Below are 7 single layers. For each one, FLEUR calculations at the PBEsol level give the minimum direct gap and effective electron mass shown. Before these calculations, another method, PBE, relaxed the structures.

| crystal | minimum direct gap (eV) | electron mass (mₑ) |
|---|---|---|
| Bi2Te3 | 1.2 | 0.1 |
| HfSe2 | 1.4 | 0.3 |
| ZnCdBr4 | 3.2 | 0.3 |
| PtS2 | 1.8 | 0.4 |
| CdHgBr4 | 2.1 | 0.5 |
| CdCl2 | 3.8 | 0.5 |
| CdF2 | 3.8 | 0.6 |

The 4 crystals that contain cadmium have a mean minimum direct gap of 3.2 eV. The others average 1.5 eV. In general, a larger minimum direct gap goes with a larger effective electron mass in this table. ZnCdBr4 and PtS2 go against the tendency. The minimum direct gap of ZnCdBr4 is larger (3.2 eV, compared with 1.8 eV), and still its effective electron mass is smaller: 0.3 mₑ compared with 0.4 mₑ.